### Table of crystals of space group R-3m that contain fluorine with effective electron mass, formation energy and minimum direct gap

The table below lists the effective electron mass, formation energy and minimum direct gap of 14 crystals of space group R-3m that contain fluorine, all calculated with PBE in Quantum ESPRESSO 7.5.

\begin{tabular}{lrrr}
\hline
crystal & electron mass (mₑ) & formation energy (eV/atom) & minimum direct gap (eV) \\
\hline
SrCaF4 & 0.543 & -3.9238 & 6.93 \\
LiAlF4 & 0.582 & -3.0439 & 6.74 \\
BaCaF4 & 0.526 & -3.8561 & 6.56 \\
CsKF2 & 0.466 & -2.6608 & 5.67 \\
NaLiAs2F12 & 1.016 & -2.3006 & 4.80 \\
LiGaF4 & 0.594 & -2.5318 & 4.73 \\
Cs2HF & 0.549 & -1.4080 & 3.45 \\
LiTlF4 & 0.640 & -2.1133 & 2.86 \\
CsAgF2 & 0.472 & -1.7394 & 2.04 \\
Sr2NF & 0.328 & -1.8629 & 1.60 \\
CuSbF4 & 1.094 & -1.6589 & 1.03 \\
Ca2SbF & 0.320 & -1.7475 & 0.92 \\
ScCuF4 & 0.623 & -2.7732 & 0.79 \\
CsCuF2 & 0.531 & -1.5645 & 0.50 \\
\hline
\end{tabular}

If you sort by effective electron mass, CuSbF4 comes out on top with 1.094 mₑ and Ca2SbF at the bottom with 0.320 mₑ. Sorting by effective electron mass doesn't put the minimum direct gap values in any recognisable order for this table. Averaged over the 3 crystals that contain copper, the effective electron mass comes to 0.749 mₑ, compared with 0.549 mₑ for the remaining ones.